## Table of band gaps for crystals of space group P4/mmm that contain fluorine

The band gaps given here for 8 crystals of space group P4/mmm that contain fluorine are calculated values, obtained with HSE06 in VASP 6.6.1. The crystal structures had previously been relaxed with PBE. The mean atomic mass follows from the composition and is therefore not a calculated result.

\begin{tabular}{lrr}
\hline
crystal & mean atomic mass (u) & band gap (eV) \\
\hline
GaH2F & 22.68 & 0.0 \\
KNiF3 & 30.96 & 5.3 \\
Na2ClF & 25.11 & 6.8 \\
TlH2F & 56.35 & 0.0 \\
InH2F & 33.96 & 0.0 \\
CaCdF4 & 38.08 & 6.2 \\
ScH2F & 16.49 & 3.8 \\
BaSrF4 & 50.16 & 8.4 \\
\hline
\end{tabular}

The mean atomic mass and the band gap vary largely independently of each other in the table. For the 4 crystals that contain hydrogen, the mean band gap amounts to 0.9 eV. For all others it is 6.7 eV.